# Results for crystals of space group I-42m: onset of strong absorption, formation energy and extinction coefficient at 589 nm

I computed the onset of strong absorption, formation energy and extinction coefficient at 589 nm for 8 crystals of space group I-42m with PBEsol, using GPAW, and collect the results in the following table. The mean atomic mass is not a result of my calculations. It follows directly from the formula.

| crystal | onset of absorption above 10 per μm (eV) | mean atomic mass (u) | formation energy (eV/atom) | extinction coefficient at 589 nm |
|---|---|---|---|---|
| ZrZnCu2Se4 | 1.738 | 74.9 | -0.59 | 1.6 |
| ZnBeSn2As4 | 1.466 | 76.4 | -0.15 | 1.5 |
| CdCu2SiSe4 | 1.674 | 72.9 | -0.36 | 0.9 |
| GaInCu2S4 | 1.688 | 55.0 | -0.57 | 0.7 |
| ZnCu2GeS4 | 1.453 | 49.2 | -0.49 | 0.7 |
| GaInAg2S4 | 1.918 | 66.1 | -0.46 | 0.5 |
| Li2GaInS4 | 3.206 | 40.8 | -0.99 | 0.1 |
| Zr3HfO8 | 4.593 | 48.3 | -3.53 | 0.0 |

The formation energy and the onset of strong absorption tend to move in opposite directions: where the formation energy is higher, the onset of strong absorption is mostly lower. One counterexample is CdCu2SiSe4 compared with ZnCu2GeS4. Its formation energy is higher (-0.36 eV/atom versus -0.49 eV/atom), while its onset of strong absorption is higher (1.674 eV versus 1.453 eV). Averaged over the 4 crystals that contain copper, the onset of strong absorption is 1.638 eV. The remaining crystals average 2.796 eV.